Defect formation energy and maximum atomic spin moment across a set of point defects in crystals that contain tantalum

Quantum ESPRESSO was used with PBEsol to calculate defect formation energy and maximum atomic spin moment. The calculations cover 8 point defects in crystals that contain tantalum. The table below gives the results.

| crystal | crystal structure | defect | defect formation energy (eV) | max. spin moment of an atom (μB) |
|---|---|---|---|---|
| YScTa2O8 | P2 | Y-on-Ta antisite (site 2 of 2), cell of 24 atoms | 4.395 | 0.336 |
| ScTaO4 | Pc | Ta vacancy, cell of 23 atoms | 14.107 | 0.538 |
| LiTa2AgO6 | R3 | Ag vacancy, cell of 39 atoms | 0.366 | 0.152 |
| Li3TaO4 | I-43m | Li vacancy, cell of 31 atoms | 5.042 | 0.110 |
| TaSbO5 | Amm2 | Ta vacancy, cell of 27 atoms | 17.840 | 1.181 |
| BaLi2Ta2O7 | I4/mmm | Ta vacancy, cell of 23 atoms | 17.850 | 0.984 |
| TaNb2VO8 | Cmm2 | O vacancy (site 4 of 4), cell of 23 atoms | 5.920 | 1.622 |
| Li4TaAlO6 | Amm2 | Li vacancy (5-fold site), cell of 35 atoms | 4.632 | 0.185 |

The defect formation energy ranges from 0.366 eV for the Ag vacancy in LiTa2AgO6 to 17.850 eV for the Ta vacancy in BaLi2Ta2O7. Sorting by defect formation energy gives a rough picture of the maximum atomic spin moment. Crystals with a higher defect formation energy mostly also have a larger maximum atomic spin moment. The tendency does not hold for every pair. For the Li vacancy in Li3TaO4, the defect formation energy is higher than for the Y-on-Ta antisite in YScTa2O8 (5.042 eV and 4.395 eV), but the maximum atomic spin moment is smaller (0.110 μB and 0.336 μB).

The workflow treats the defects as neutral. The reference for exchanged atoms is the pure elements.